I ran PBE calculations in VASP for 6 crystals that contain terbium, and the table collects the resulting density of states near the Fermi level, degree of spin polarisation near the Fermi level, net spin moment per atom and Fermi velocity.

| crystal | structure | DOS within 0.2 eV of the Fermi level (states/eV per atom) | degree of spin polarisation (%) | net moment per atom (μB) | mean Fermi velocity (×10⁵ m/s) |
|---|---|---|---|---|---|
| TbO | rock salt | 2.5 | 89 | 2.825 | 1.0 |
| TbS | rock salt | 2.9 | 89 | 2.797 | 1.0 |
| TbSe | rock salt | 2.9 | 88 | 2.780 | 1.0 |
| Tb3Al | Cu3Au type | 4.2 | 72 | 4.463 | 0.8 |
| TbInAu2 | Heusler | 1.6 | 71 | 1.470 | 2.4 |
| TbTe | WC type | 3.3 | 66 | 3.129 | 0.7 |

The Fermi velocity and the net spin moment per atom largely move against each other: the higher the one, the smaller the other, as a rule. The tendency does not hold for Tb3Al compared with TbTe. Although the Fermi velocity of Tb3Al is higher (0.8 ×10⁵ m/s against 0.7 ×10⁵ m/s), its net spin moment per atom, 4.463 μB, is larger than the 3.129 μB of TbTe.